### Substitution energy and maximum gap near the Fermi level computed for silicon-doped crystals

Below are the substitution energy and maximum gap near the Fermi level of 10 silicon-doped crystals. The calculations used LDA as implemented in Quantum ESPRESSO.

```json
[
  {"crystal": "GaInN2", "crystal structure": "P3m1", "defect": "Si-doped, cell of 36 atoms", "substitution energy (eV)": -2.5, "max. gap near the Fermi level (eV)": 0.735},
  {"crystal": "GaIn3O6", "crystal structure": "R3", "defect": "Si-doped, cell of 40 atoms", "substitution energy (eV)": -1.4, "max. gap near the Fermi level (eV)": 1.397},
  {"crystal": "AlInAsP", "crystal structure": "R3m", "defect": "Si-doped, cell of 28 atoms", "substitution energy (eV)": 0.7, "max. gap near the Fermi level (eV)": 0.926},
  {"crystal": "Al4InSbAs4", "crystal structure": "Imm2", "defect": "Si-doped, cell of 30 atoms", "substitution energy (eV)": 1.6, "max. gap near the Fermi level (eV)": 0.634},
  {"crystal": "YScAl2N4", "crystal structure": "P2/m", "defect": "Si-doped, cell of 32 atoms", "substitution energy (eV)": 1.9, "max. gap near the Fermi level (eV)": 0.465},
  {"crystal": "Al4Ga2As5P", "crystal structure": "P3m1", "defect": "Si-doped, cell of 36 atoms", "substitution energy (eV)": 2.0, "max. gap near the Fermi level (eV)": 0.655},
  {"crystal": "AlGa4P5", "crystal structure": "R3m", "defect": "Si-doped, cell of 30 atoms", "substitution energy (eV)": 2.3, "max. gap near the Fermi level (eV)": 1.134},
  {"crystal": "AlCuSe2", "crystal structure": "I-42d", "defect": "Si-doped, cell of 32 atoms", "substitution energy (eV)": 2.4, "max. gap near the Fermi level (eV)": 0.565},
  {"crystal": "Al2CdS4", "crystal structure": "I-4", "defect": "Si-doped, cell of 35 atoms", "substitution energy (eV)": 3.0, "max. gap near the Fermi level (eV)": 2.663},
  {"crystal": "GaAlN2", "crystal structure": "P-4m2", "defect": "Si-doped, cell of 32 atoms", "substitution energy (eV)": 7.2, "max. gap near the Fermi level (eV)": 0.963}
]
```

No clear trend links the substitution energy to the maximum gap near the Fermi level across these crystals. For the 4 entries that contain indium, the mean substitution energy comes to -0.4 eV. The other entries average 3.1 eV. The defects carry no charge. Atoms removed or added are exchanged with the pure elements.